Effective hole mass and band gap in a set of crystals that contain nitrogen

Calculations with PBE+D3(BJ), performed in CP2K 2026.2, provide the effective hole mass and band gap of the 13 crystals that contain nitrogen tabulated below. The underlying structures are those obtained from an earlier relaxation with PBE. No calculation is involved in the mean atomic mass, which is fixed by the chemical formula.

```
crystal	hole mass (mₑ)	mean atomic mass (u)	band gap (eV)
Si3Ge3N8 (Imm2)	0.8	29.6	2.1
Cs2Zn3SeN2 (P6/mmm)	0.6	71.1	0.3
GaAl3N4 (Pm)	0.7	25.8	3.4
SiGe5N8 (R-3m)	0.8	35.9	2.1
AlGa5N6 (Cm)	0.4	38.3	2.1
Ga3AlN4 (Pm)	0.5	36.5	2.2
Si3N4 (P31c)	1.4	20.0	4.7
Al2Ga6P7N (Pm)	0.2	43.9	0.7
Si5PbN8 (I-4)	1.3	32.8	2.1
Si3Ge3N8 (R-3m)	0.8	29.6	2.5
Cs2Zn3TeN2 (P6/mmm)	0.5	77.2	0.4
AlB2N3 (Imm2)	0.8	15.1	3.1
Si2GeN4 (P2_1/m)	1.1	26.4	3.7
```

In general, the mean atomic mass is lower where the effective hole mass is larger. A counterexample is provided by Si5PbN8 and GaAl3N4. The former has the larger effective hole mass, 1.3 mₑ as opposed to 0.7 mₑ, but the higher mean atomic mass, 32.8 u as opposed to 25.8 u. A comparison of group means shows that the 6 crystals that contain silicon average 1.0 mₑ in effective hole mass, and the others 0.5 mₑ.

Band gaps calculated with PBE+D3(BJ) are usually smaller than measured ones. Calculations of this kind do not show whether all of these crystals can be made. Some of them exist only on paper.